## Calculated surface energy and mean nearest-neighbour distance of films that contain aluminium

We report here the surface energy and mean nearest-neighbour distance of 14 films that contain aluminium, as calculated at the EAM level in LAMMPS 22 Jul 2025.

<table>
<tr><th>crystal</th><th>crystal structure</th><th>film</th><th>surface energy (J/m²)</th><th>mean nearest-neighbour distance (Å)</th></tr>
<tr><td>AlAg8(100)</td><td>I4/mmm</td><td>17.1 Å</td><td>1.091</td><td>2.8472</td></tr>
<tr><td>Al5Ag(100)</td><td>C2/m</td><td>14.1 Å</td><td>0.980</td><td>2.8285</td></tr>
<tr><td>TiAl(110)</td><td>P4/mmm</td><td>12.0 Å</td><td>1.177</td><td>2.8086</td></tr>
<tr><td>Al2Cu3(001)</td><td>C2/m</td><td>4.2 Å</td><td>1.536</td><td>2.4810</td></tr>
<tr><td>Al6Cu(100)</td><td>C2/m</td><td>16.8 Å</td><td>0.950</td><td>2.6282</td></tr>
<tr><td>AlCuAg2(11-20)</td><td>P3m1</td><td>5.7 Å</td><td>1.208</td><td>2.6368</td></tr>
<tr><td>TiAlCu2(110)</td><td>P4mm</td><td>8.3 Å</td><td>1.303</td><td>2.5820</td></tr>
<tr><td>AlFe3(110)</td><td>Fm-3m</td><td>6.1 Å</td><td>1.481</td><td>2.5149</td></tr>
<tr><td>Al3CoNi2(10-10)</td><td>P-3m1</td><td>7.0 Å</td><td>2.576</td><td>2.4235</td></tr>
<tr><td>Al3CuAg(11-20)</td><td>P3m1</td><td>4.3 Å</td><td>0.998</td><td>2.6075</td></tr>
<tr><td>ZrAl2(10-10)</td><td>P6_3/mmc</td><td>4.6 Å</td><td>1.181</td><td>2.7706</td></tr>
<tr><td>Al2Cu2Pt(001)</td><td>C2/m</td><td>8.9 Å</td><td>1.694</td><td>2.5811</td></tr>
<tr><td>MgAl2(0001)</td><td>CdI2 type</td><td>21.5 Å</td><td>0.622</td><td>2.9183</td></tr>
<tr><td>Al4Ni(10-11)</td><td>R-3m</td><td>7.3 Å</td><td>1.095</td><td>2.6370</td></tr>
</table>

The highest surface energy in the table is that of Al3CoNi2(10-10) (2.576 J/m²), and the lowest is that of MgAl2(0001) (0.622 J/m²). A higher surface energy is, on the whole, accompanied by a smaller mean nearest-neighbour distance. This tendency is not without exceptions. TiAl(110) has a higher surface energy than Al6Cu(100) (1.177 J/m² against 0.950 J/m²), yet its mean nearest-neighbour distance is larger (2.8086 Å against 2.6282 Å). ZrAl2(10-10) and Al3CuAg(11-20) likewise run against the trend, since ZrAl2(10-10) has the higher surface energy (1.181 J/m² against 0.998 J/m²) but a larger mean nearest-neighbour distance (2.7706 Å against 2.6075 Å).